The basal-plane Drude plasma energy, product of resistivity and mean free path and Fermi velocity given here for 12 crystals of space group I4/mmm come from PBE calculations in VASP.

| crystal | basal-plane Drude plasma energy (eV) | resistivity × mean free path (×10⁻¹⁶ Ω m²) | mean Fermi velocity (×10⁵ m/s) |
|---|---|---|---|
| TiPd2 | 4.78 | 11.35 | 3.17 |
| TiMo2 | 6.81 | 7.70 | 4.71 |
| VPd3 | 4.31 | 11.10 | 2.85 |
| MnAu2 | 6.46 | 11.86 | 7.88 |
| CsO2 | 1.26 | 15.50 | 0.84 |
| Co3Cu | 6.27 | 6.37 | 2.46 |
| Al3Cu | 10.57 | 6.28 | 12.79 |
| TiGa3 | 4.70 | 14.60 | 5.39 |
| LaC2 | 5.17 | 12.53 | 7.11 |
| Co2Ir | 6.60 | 4.77 | 3.01 |
| CoNi2Pd | 6.12 | 6.24 | 2.52 |
| Ni2Pt | 6.85 | 4.99 | 2.85 |

The basal-plane Drude plasma energy is highest for Al3Cu and lowest for CsO2, at 10.57 eV and 1.26 eV. Basal-plane Drude plasma energy and product of resistivity and mean free path tend to run opposite ways: a higher basal-plane Drude plasma energy mostly means a smaller product of resistivity and mean free path. Against this, TiMo2 has a higher basal-plane Drude plasma energy than CoNi2Pd (6.81 eV against 6.12 eV) but a larger product of resistivity and mean free path (7.70 ×10⁻¹⁶ Ω m² against 6.24 ×10⁻¹⁶ Ω m²).